# Results for films with (11-20) faces that contain phosphorus: ionisation energy and band gap

This table covers 7 films with (11-20) faces that contain phosphorus. Their ionisation energy and band gap come from HSE06 calculations run in VASP. The geometries used here were relaxed with PBEsol in an earlier step.

\begin{tabular}{lrrrr}
\hline
crystal & crystal structure & film & ionisation energy (eV) & band gap (eV) \\
\hline
Al2PN(11-20) & R3m & 3.5 Å & 6.468 & 3.60 \\
MgZnPI(11-20) & P3m1 & 8.5 Å & 6.056 & 2.50 \\
Al2AsP(11-20) & P3m1 & 7.9 Å & 6.131 & 2.45 \\
Ga3SbAsP(11-20) & P3m1 & 4.1 Å & 5.602 & 2.13 \\
Mg3P2(11-20) & P-3m1 & 12.4 Å & 4.681 & 1.62 \\
AlGaSbP(11-20) & P3m1 & 12.3 Å & 5.107 & 1.39 \\
Cd2Si2AsP3(11-20) & – & 8 Å, As at the surface & 5.408 & 1.08 \\
\hline
\end{tabular}

Where the ionisation energy is higher, the band gap is usually larger too. Cd2Si2AsP3(11-20) and Mg3P2(11-20) run against this tendency: Cd2Si2AsP3(11-20) has the higher ionisation energy (5.408 eV against 4.681 eV), yet its band gap is smaller, 1.08 eV against 1.62 eV. Al2PN(11-20) has the largest band gap, 3.60 eV, while Cd2Si2AsP3(11-20) has the smallest, 1.08 eV.